**Calculated values of density of states near the Fermi level and density: crystals of three elements**

Calculated density of states near the Fermi level and density are given below for 13 crystals of three elements. All values were obtained with optB88-vdW using SIESTA 5.4.2.

```json
[
  {"crystal": "Si3GeC2", "structure": "Imm2", "DOS within 0.2 eV of the Fermi level (states/eV per atom)": 0.134, "density (g/cm³)": 3.649},
  {"crystal": "B3SbN4", "structure": "Imm2", "DOS within 0.2 eV of the Fermi level (states/eV per atom)": 0.198, "density (g/cm³)": 3.250},
  {"crystal": "Sc2GaP3", "structure": "P-6m2", "DOS within 0.2 eV of the Fermi level (states/eV per atom)": 0.244, "density (g/cm³)": 3.683},
  {"crystal": "Ga2BiBr", "structure": "P-6m2", "DOS within 0.2 eV of the Fermi level (states/eV per atom)": 0.257, "density (g/cm³)": 5.532},
  {"crystal": "Co2NiSi6", "structure": "I4/mmm", "DOS within 0.2 eV of the Fermi level (states/eV per atom)": 0.272, "density (g/cm³)": 4.797},
  {"crystal": "Li2GaAu", "structure": "F-43m", "DOS within 0.2 eV of the Fermi level (states/eV per atom)": 0.301, "density (g/cm³)": 7.638},
  {"crystal": "ZnAgPt2", "structure": "Pmmm", "DOS within 0.2 eV of the Fermi level (states/eV per atom)": 0.342, "density (g/cm³)": 14.848},
  {"crystal": "LaRuGe3", "structure": "I4mm", "DOS within 0.2 eV of the Fermi level (states/eV per atom)": 0.414, "density (g/cm³)": 7.368},
  {"crystal": "HfFeB", "structure": "P-62m", "DOS within 0.2 eV of the Fermi level (states/eV per atom)": 0.470, "density (g/cm³)": 11.455},
  {"crystal": "In3Ni3Sn2", "structure": "Pmm2", "DOS within 0.2 eV of the Fermi level (states/eV per atom)": 0.533, "density (g/cm³)": 7.575},
  {"crystal": "ReWTe4", "structure": "P-6m2", "DOS within 0.2 eV of the Fermi level (states/eV per atom)": 0.581, "density (g/cm³)": 8.994},
  {"crystal": "Zr2SeN", "structure": "P4/mmm", "DOS within 0.2 eV of the Fermi level (states/eV per atom)": 0.615, "density (g/cm³)": 6.771},
  {"crystal": "NiPtRu2", "structure": "Pmmm", "DOS within 0.2 eV of the Fermi level (states/eV per atom)": 1.538, "density (g/cm³)": 13.849}
]
```

ZnAgPt2 has the highest density in the table, at 14.848 g/cm³, while B3SbN4 has the lowest, at 3.250 g/cm³. The density of states near the Fermi level and the density tend to go up and down together across the table. ZnAgPt2 and Zr2SeN run against this trend. The density of ZnAgPt2 is higher (14.848 g/cm³ versus 6.771 g/cm³), while its density of states near the Fermi level is lower (0.342 states/eV per atom versus 0.615 states/eV per atom).